### Net spin moment per atom, degree of spin polarisation near the Fermi level and density of states near the Fermi level for crystals that contain palladium

For 16 crystals that contain palladium, the net spin moment per atom, degree of spin polarisation near the Fermi level and density of states near the Fermi level were calculated in Quantum ESPRESSO at the r2SCAN level and are listed in the table. All calculations start from structures relaxed with PBEsol. The mean atomic mass is not a calculated result. It follows from the formula. Calculations of this kind do not show whether all of these crystals can be made. Some exist only on paper.

\begin{tabular}{lrrrrr}
\hline
crystal & structure & net moment per atom (μB) & degree of spin polarisation (\%) & DOS within 0.2 eV of the Fermi level (states/eV per atom) & mean atomic mass (u) \\
\hline
BaMnPd2 & P4/mmm & 1.180 & 19.42 & 0.38 & 101.28 \\
Fe5Co4Pd & P4/mmm & 2.291 & 22.35 & 0.31 & 62.14 \\
FePdPt2 & Pmmm & 1.081 & 32.22 & 0.63 & 138.11 \\
MnCoPdPt & Pmmm & 1.649 & 50.33 & 0.64 & 103.84 \\
MnCoNiPd & Pmm2 & 1.711 & 50.57 & 0.53 & 69.75 \\
Fe4Ni2PdPt & Pmm2 & 1.791 & 57.84 & 0.61 & 80.28 \\
Fe3PdPt & P4mm & 1.994 & 57.96 & 0.55 & 93.81 \\
Fe6NiPd & P4/mmm & 2.306 & 60.67 & 0.63 & 62.52 \\
MnFe6Pd & P4/mmm & 2.617 & 61.72 & 0.64 & 62.05 \\
CoPd & P4/mmm & 1.222 & 68.69 & 0.80 & 82.68 \\
Co2Pd & P-6m2 & 1.401 & 69.32 & 0.79 & 74.76 \\
Fe2Pd & P-6m2 & 2.109 & 71.42 & 0.90 & 72.70 \\
Fe6PdPt & P4/mmm & 2.365 & 76.07 & 0.86 & 79.57 \\
Ni2Pd & CdI2 type & 0.611 & 78.71 & 1.34 & 74.60 \\
Ni2PdPt & Pmm2 & 0.614 & 79.44 & 1.27 & 104.72 \\
Ni2Pd & P-6m2 & 0.587 & 83.75 & 1.79 & 74.60 \\
\hline
\end{tabular}

There is a general tendency for the degree of spin polarisation near the Fermi level to be higher in crystals where the density of states near the Fermi level is higher. MnCoPdPt and Fe3PdPt break the pattern. MnCoPdPt has the higher density of states near the Fermi level, 0.64 states/eV per atom to 0.55 states/eV per atom, but its degree of spin polarisation near the Fermi level is lower, 50.33 % to 57.96 %. FePdPt2 and MnFe6Pd have nearly the same density of states near the Fermi level (0.63 states/eV per atom and 0.64 states/eV per atom) but clearly different degrees of spin polarisation near the Fermi level (32.22 % and 61.72 %). Across the table the degree of spin polarisation near the Fermi level ranges from 19.42 % for BaMnPd2 to 83.75 % for Ni2Pd (P-6m2).